Table of product of resistivity and mean free path and bulk modulus, crystals that contain tin

This memo covers 8 crystals that contain tin. For each, product of resistivity and mean free path and bulk modulus were calculated with PBEsol, using the unnamed plane-wave code.

| crystal | structure | resistivity × mean free path (×10⁻¹⁶ Ω m²) | bulk modulus (GPa) |
|---|---|---|---|
| ScHfSn | P4/nmm | 19.17 | 89 |
| InCuSn2 | P4/mmm | 7.97 | 62 |
| Ag5Sn | C2 | 12.51 | 108 |
| SnAs | rock salt | 9.39 | 74 |
| V5Sn | Cmmm | 12.65 | 182 |
| PtSnO2 | R-3m | 14.05 | 128 |
| CuSnSb | Pmn2_1 | 12.51 | 75 |
| BaCuSn3 | I4mm | 22.12 | 56 |

There is no clear trend between the bulk modulus and the product of resistivity and mean free path here. The bulk modulus ranges from 56 GPa for BaCuSn3 to 182 GPa for V5Sn. The 3 crystals that contain copper have a mean bulk modulus of 64 GPa. The others average 116 GPa.